The table below lists the density, volume per atom and formation energy of 9 crystals of space group P4/mmm, calculated with PBE in the unnamed plane-wave code.

| crystal | density (g/cm³) | volume per atom (Å³) | formation energy (eV/atom) |
|---|---|---|---|
| Ca2TaAlO6 | 5.382 | 11.8 | -2.98 |
| LaTi2AgO6 | 6.082 | 12.0 | -2.71 |
| Ti3Pd5 | 8.934 | 15.7 | -0.61 |
| Lu2Ga8Co | 8.278 | 17.6 | -0.45 |
| CaMgNb2P4 | 4.311 | 18.0 | -0.62 |
| Y2Ga8Co | 6.567 | 18.3 | -0.49 |
| Sr6CSN2 | 3.897 | 25.5 | -0.31 |
| K4Cd2CS2 | 3.037 | 27.8 | -0.01 |
| SnPb3Te3Se | 7.443 | 33.5 | -0.40 |

As a tendency, a higher formation energy went with a larger volume per atom in this table. Comparing Ti3Pd5 with CaMgNb2P4 gave an exception. Ti3Pd5 had a higher formation energy, -0.61 eV/atom against -0.62 eV/atom, and still a volume per atom that was smaller, 15.7 Å³ against 18.0 Å³. The formation energy was highest for K4Cd2CS2 (-0.01 eV/atom) and lowest for Ca2TaAlO6 (-2.98 eV/atom).